Estimated Vickers hardness, elastic constant C11 and mean nearest-neighbour distance for a set of crystals of space group P-4m2

Below are calculated values of the estimated Vickers hardness, elastic constant C11 and mean nearest-neighbour distance for 13 crystals of space group P-4m2. The method is PBEsol, and the program is Quantum ESPRESSO 7.5.

| crystal | estimated Vickers hardness (GPa) | C11 (GPa) | mean nearest-neighbour distance (Å) |
|---|---|---|---|
| GeSiC2 | 25 | 461.4 | 1.91 |
| GaAl3N4 | 17 | 393.2 | 1.90 |
| GaAlN2 | 17 | 382.1 | 1.91 |
| Ga3BP2N2 | 14 | 289.1 | 1.99 |
| GaBP2 | 13 | 234.8 | 2.10 |
| InB3P4 | 12 | 234.7 | 2.05 |
| AlBP2 | 11 | 224.4 | 2.11 |
| GaInN2 | 11 | 279.4 | 2.02 |
| Si3Ge | 9 | 175.6 | 2.37 |
| InBP2 | 8 | 177.4 | 2.17 |
| GaAlP2 | 7 | 161.2 | 2.36 |
| Al4Sb3As | 5 | 105.3 | 2.60 |
| Al3GaSb4 | 5 | 99.0 | 2.66 |

Consider AlBP2 11 GPa, GaBP2 13 GPa, InBP2 8 GPa. Only one element changes, going down its group. The estimated Vickers hardness shows no steady trend. The table shows a link between the two properties. A higher estimated Vickers hardness mostly comes with a higher elastic constant C11. InB3P4 does not fit the pattern when set beside GaInN2. Its estimated Vickers hardness is higher (12 GPa against 11 GPa). Its elastic constant C11 is lower (234.7 GPa against 279.4 GPa).